Please find below the defect formation energy, gap between filled and empty levels and maximum shift of a host atom of 6 point defects in crystals that contain silicon, which I calculated with r2SCAN+D3(BJ) in the unnamed code.

```json
[
  {"crystal": "Th2SiGeO8", "crystal structure": "I-4m2", "defect": "O interstitial, cell of 49 atoms", "defect formation energy (eV)": 1.41, "gap between filled and empty levels (eV)": 5.0, "max. shift of a host atom (Å)": 0.97},
  {"crystal": "ZrSiC2", "crystal structure": "R3m", "defect": "Si interstitial, cell of 65 atoms", "defect formation energy (eV)": 1.45, "gap between filled and empty levels (eV)": 0.0, "max. shift of a host atom (Å)": 0.21},
  {"crystal": "SiC", "crystal structure": "C2/m", "defect": "Si vacancy (4-fold site), cell of 47 atoms", "defect formation energy (eV)": 2.53, "gap between filled and empty levels (eV)": 0.1, "max. shift of a host atom (Å)": 0.46},
  {"crystal": "Mg2SiO4", "crystal structure": "spinel", "defect": "Mg vacancy, cell of 55 atoms", "defect formation energy (eV)": 9.22, "gap between filled and empty levels (eV)": 0.0, "max. shift of a host atom (Å)": 0.14},
  {"crystal": "Si2GeN4", "crystal structure": "Imma", "defect": "Si vacancy (4-fold site), cell of 55 atoms", "defect formation energy (eV)": 11.20, "gap between filled and empty levels (eV)": 0.0, "max. shift of a host atom (Å)": 0.25},
  {"crystal": "Si3SnO8", "crystal structure": "Immm", "defect": "Si vacancy (site 1 of 2), cell of 47 atoms", "defect formation energy (eV)": 14.11, "gap between filled and empty levels (eV)": 0.0, "max. shift of a host atom (Å)": 0.24}
]
```

There is a general tendency for the maximum shift of a host atom to be larger where the gap between filled and empty levels is larger. Of the crystals in the table, the O interstitial in Th2SiGeO8 has the largest maximum shift of a host atom, at 0.97 Å, and the Mg vacancy in Mg2SiO4 has the smallest maximum shift of a host atom, at 0.14 Å.